In this exercise we look at 18 crystals of space group P3m1. For each one, the maximum zone-centre phonon frequency without LO shift and volume per atom were calculated with LDA, using SIESTA.

```
crystal	max. phonon at Γ, no LO shift (cm⁻¹)	volume per atom (Å³)
Ca2BiI	214.7	37.3
MgCdHgTe3	265.6	33.2
W2Te3Se	277.2	22.9
Zn2SeS	321.7	20.6
MgCdHgS3	359.8	23.7
Zn3TeS2	360.9	21.1
GaAlAs2	364.6	22.6
AlGa2As3	372.2	22.5
Ga2SiTe	384.3	25.1
Mg2BrCl3	394.6	21.9
W2Te2SeS	396.0	21.0
MgZnPI	421.4	26.4
Si3Ge	501.7	20.4
AlBSb2	555.2	23.1
InAlN2	727.2	12.7
ZnGeN2	788.1	11.3
MgBeO2	873.1	9.2
B2PN	999.7	8.6
```

- Here the two properties run against each other: where the volume per atom is larger, the maximum zone-centre phonon frequency without LO shift is usually lower.
- An exception appears with MgZnPI and Zn2SeS. Although MgZnPI has the larger volume per atom (26.4 Å³ against 20.6 Å³), its maximum zone-centre phonon frequency without LO shift of 421.4 cm⁻¹ is higher than the 321.7 cm⁻¹ of Zn2SeS.
- Likewise, compare AlBSb2 with Zn3TeS2. Although AlBSb2 has the larger volume per atom of the two (23.1 Å³ against 21.1 Å³), its maximum zone-centre phonon frequency without LO shift is higher (555.2 cm⁻¹ against 360.9 cm⁻¹).
- The 3 crystals that contain nitrogen have a mean volume per atom of 10.9 Å³. For the others, the mean is 23.4 Å³.

Whether every crystal here can actually be made is not something these calculations show. Some of them are known only on paper.